A table of crystals that contain hafnium: mean nearest-neighbour distance, minimum direct gap and effective hole mass

What follows is a set of 6 crystals that contain hafnium, with the mean nearest-neighbour distance, minimum direct gap and effective hole mass of each worked out by calculation with PBE in VASP 6.6.1.

```
crystal          mean nearest-neighbour distance (Å)  minimum direct gap (eV)  hole mass (mₑ)
Zr3HfO8 (Cmmm)                                  2.10                      3.6            2.04
HfSnO4 (P2/c)                                   2.07                      3.2            2.15
HfPbO3 (I4/m)                                   2.03                      2.5            1.24
HfGeSn2N4 (Cm)                                  2.00                      1.7            0.59
HfTiO4 (P2_1/c)                                 1.99                      2.1            2.75
HfTi3O8 (Cmmm)                                  1.98                      2.0            2.73
```

Of all the crystals here, Zr3HfO8 has the largest mean nearest-neighbour distance, at 2.10 Å, and HfTi3O8 the smallest mean nearest-neighbour distance, at 1.98 Å. A larger mean nearest-neighbour distance tends to go with a larger minimum direct gap in this table. One pair that breaks the pattern is HfGeSn2N4 and HfTiO4. Although HfGeSn2N4 has a larger mean nearest-neighbour distance (2.00 Å, compared with 1.99 Å for HfTiO4), its minimum direct gap is smaller (1.7 eV, compared with 2.1 eV).